Survey of crystals that contain samarium with respect to net spin moment per atom outside the frozen 4f shells and band gap on the k-point mesh

Calculations with r2SCAN in VASP were carried out for 6 crystals that contain samarium. The table gives the resulting net spin moment per atom outside the frozen 4f shells and band gap on the k-point mesh. The crystal structures used in these calculations had previously been relaxed with PBE+U. A gap below 0.1 eV counts as zero.

| crystal | structure | net moment per atom, without frozen 4f (μB) | gap on the k-point mesh (eV) |
|---|---|---|---|
| SrSmNiO4 | Cmcm | 0.143 | 0.00 |
| SmNiO3 | Pnma | 0.200 | 0.00 |
| LiSmCrO4 | C2 | 0.286 | 0.16 |
| Ba3SmV2O8 | Amm2 | 0.214 | 0.43 |
| Sm3Cr5GeO14 | P3 | 0.652 | 1.15 |
| La3SmCr4O12 | Pm | 0.000 | 2.33 |

No crystal in the table exceeds the net spin moment per atom outside the frozen 4f shells of Sm3Cr5GeO14, which is 0.652 μB, and none falls below that of La3SmCr4O12, which is 0.000 μB. In this table, the band gap on the k-point mesh shows no clear dependence on the net spin moment per atom outside the frozen 4f shells.